The Young's modulus, density and Grüneisen parameter of crystals of two elements

Here we collect calculated values of the Young's modulus, density and Grüneisen parameter for 15 crystals of two elements. Every value comes from r2SCAN calculations run in VASP 6.6.1.

```
crystal     structure  Young's modulus (GPa)  density (g/cm³)  Grüneisen parameter at 300 K
SiO2            I-42d                  66.91            2.212                         0.417
Si3Ge            Fmm2                 125.54            2.981                         0.486
SiC       zinc blende                 471.74            3.224                         0.742
Mg2Ge          P4/nmm                  83.72            3.320                         1.877
Mg2Ge            Pnma                  75.42            3.385                         1.726
Al2Cu    antifluorite                 159.44            4.145                         1.513
GeC       zinc blende                 375.45            5.886                         0.859
ZrB2           P6/mmm                 539.31            6.071                         1.362
GeO2             Pa-3                 432.37            6.690                         1.451
Mn3Fe      Cu3Au type                 389.56            8.884                         2.178
MnFe           P4/mmm                 418.22            9.045                         2.270
Ga2Ru            Fddd                 254.69            9.502                         1.954
WSi2           P6_222                 401.95            9.984                         1.856
NbW             Fd-3m                 199.85           13.703                         1.706
Au3Rh      Cu3Au type                  64.70           17.369                         2.977
```

There is a tendency, rather than a strict rule, for a larger Grüneisen parameter to accompany a higher density. Compare Mg2Ge (P4/nmm) with GeO2. The Grüneisen parameter is 1.877 for Mg2Ge (P4/nmm) and 1.451 for GeO2, so Mg2Ge (P4/nmm) has the larger Grüneisen parameter, but its density is lower: 3.320 g/cm³ against 6.690 g/cm³.